In the table, 10 crystals that contain phosphorus are listed together with their mean nearest-neighbour distance and longitudinal speed of sound, obtained from PET-MAD-S 1.6 calculations performed in UPET.

```
crystal	structure	mean nearest-neighbour distance (Å)	longitudinal speed of sound (km/s)
Cs2Rb2PBr	R-3m	3.482	2.1
In4SbAs2P	Pm	2.628	4.0
In2SbP	P-4m2	2.650	4.0
Ga2In2SbAs2P	Pm	2.490	4.3
In5As2P3	R3m	2.577	4.4
Ga3SbAsP	P3m1	2.441	4.7
AlGa5As3P3	Cm	2.387	5.4
Al2InAsP2	P3m1	2.425	5.7
InBP2	P-4m2	2.178	6.4
Al8GaInP10	Cm	2.374	7.0
```

The longitudinal speeds of sound roughly run against the mean nearest-neighbour distances, with the lower longitudinal speeds of sound found mostly among the crystals of larger mean nearest-neighbour distance. Compare In5As2P3 and Ga2In2SbAs2P: the mean nearest-neighbour distance is larger for In5As2P3 (2.577 Å against 2.490 Å), whereas the longitudinal speed of sound of In5As2P3 is higher (4.4 km/s against 4.3 km/s). This does not follow the tendency. A mean longitudinal speed of sound of 6.0 km/s is obtained for the 3 crystals that contain aluminium, compared with 4.3 km/s for the others. The lowest longitudinal speed of sound was calculated for Cs2Rb2PBr, 2.1 km/s, whereas Al8GaInP10 reaches the highest longitudinal speed of sound in the set, 7.0 km/s.